The change in volume per atom and distance to the site's neighbours of point defects in crystals that contain selenium

For 10 point defects in crystals that contain selenium, the change in volume per atom and distance to the site's neighbours were calculated with MACE-MPA-0+D3(BJ) using MACE 0.3.16, and the results are collected in the table below.

<table>
<tr><th>crystal</th><th>crystal structure</th><th>defect</th><th>change in volume (%)</th><th>mean distance to neighbours (Å)</th></tr>
<tr><td>WMoSe2S2</td><td>P-6m2</td><td>Sc-doped, cell of 24 atoms</td><td>3.132</td><td>2.508</td></tr>
<tr><td>BiSbTe2Se</td><td>P2/m</td><td>25% I</td><td>1.880</td><td>3.213</td></tr>
<tr><td>Mg2Al2Se5</td><td>P-3m1</td><td>Zn-doped, cell of 36 atoms</td><td>0.934</td><td>2.472</td></tr>
<tr><td>In2SeS</td><td>P-6m2</td><td>Cd-doped, cell of 32 atoms</td><td>0.558</td><td>2.686</td></tr>
<tr><td>Hf2TiSe3S3</td><td>P3m1</td><td>16.7% As</td><td>0.389</td><td>2.589</td></tr>
<tr><td>MgZnSe2</td><td>R-3m</td><td>Al-doped, cell of 28 atoms</td><td>0.016</td><td>2.583</td></tr>
<tr><td>Mo2TeSe3</td><td>P3m1</td><td>As-doped, cell of 24 atoms</td><td>-0.484</td><td>2.547</td></tr>
<tr><td>ZrHf2Se6</td><td>P-3m1</td><td>P-doped, cell of 36 atoms</td><td>-0.528</td><td>2.521</td></tr>
<tr><td>Sb2TeSe2</td><td>R3m</td><td>S-doped, cell of 35 atoms</td><td>-0.854</td><td>2.671</td></tr>
<tr><td>Sb2TeSeS</td><td>P2/m</td><td>Al-doped, cell of 40 atoms</td><td>-1.233</td><td>2.705</td></tr>
</table>

The change in volume per atom does not appear to follow the distance to the site's neighbours in any consistent way across this set of crystals. The change in volume per atom ranges from -1.233 % for Al-doped Sb2TeSeS to 3.132 % for Sc-doped WMoSe2S2.